Sodium vacancies in crystals that contain sulfur, computed outward shift of the neighbours and maximum shift of a host atom

For 6 sodium vacancies in crystals that contain sulfur, the outward shift of the neighbours and maximum shift of a host atom were calculated with r2SCAN using VASP. The results are collected in the following table.

| crystal | crystal structure | defect | mean outward shift of neighbours (Å) | max. shift of a host atom (Å) |
|---|---|---|---|---|
| NaYS2 | R-3m | Na vacancy, cell of 27 atoms | 0.048 | 0.049 |
| NaCu4S4 | P-3m1 | Na vacancy, cell of 35 atoms | -0.031 | 0.086 |
| Na4Ag4Te2SeS | I4mm | Na vacancy (next to 4 Ag, 1 Se and 4 Te), cell of 23 atoms | -0.006 | 0.100 |
| NaS | P6_3/mmc | Na vacancy (site 2 of 2), cell of 31 atoms | 0.000 | 0.111 |
| Na6AsPS8 | P-4 | Na vacancy (site 3 of 4), cell of 31 atoms | 0.083 | 0.316 |
| NaHS | P2_1/m | Na vacancy, cell of 35 atoms | -0.115 | 0.541 |

The Na vacancy in Na6AsPS8 shows the largest outward shift of the neighbours, 0.083 Å, whereas the Na vacancy in NaHS shows the smallest, -0.115 Å. The maximum shift of a host atom and the outward shift of the neighbours do not appear to be related in any clear way here.